The table lists the elastic constant C44, elastic constant C12 and elastic constant C11 of 15 crystals of three elements, calculated with r2SCAN in the unnamed plane-wave code.

```
crystal      structure  C44 (GPa)  C12 (GPa)  C11 (GPa)
Ca3MgO4         P4/mmm      86.38         65        235
VFeSb     half-Heusler      51.28        105        314
TiAlCo2         P4/mmm     125.25         87        337
In3Sb2P          I-4m2      29.47         24         87
ThAsTe          P4/nmm      43.88         53        124
WMoO6           P4/mmm      71.81        267        412
In2ICl          P4/mmm       1.58         20         25
ThNCl           P4/nmm      30.76         62        184
V2FeMo         Heusler      92.00        126        476
Rb3As5O9          P31m       4.00         12         33
WSiAs           P4/nmm      96.50        154        247
LiMgC12         P6/mmm      19.56        145        934
TiWGe             I4mm      98.76        138        310
SrCaTe2         P4/mmm      18.01         31         68
V2SiC           P4/mmm      61.37        174        343
```

As a tendency, the elastic constant C12 is higher in those crystals whose elastic constant C11 is higher. TiAlCo2 and WSiAs depart from this pattern. The elastic constant C11 is higher for TiAlCo2 (337 GPa) than for WSiAs (247 GPa), yet the elastic constant C12 of TiAlCo2, at 87 GPa, is lower than the 154 GPa found for WSiAs. V2FeMo and V2SiC form a second exception: V2FeMo has the higher elastic constant C11 (476 GPa against 343 GPa), yet its elastic constant C12 is lower (126 GPa against 174 GPa). The elastic constant C11 ranges from 25 GPa for In2ICl to 934 GPa for LiMgC12.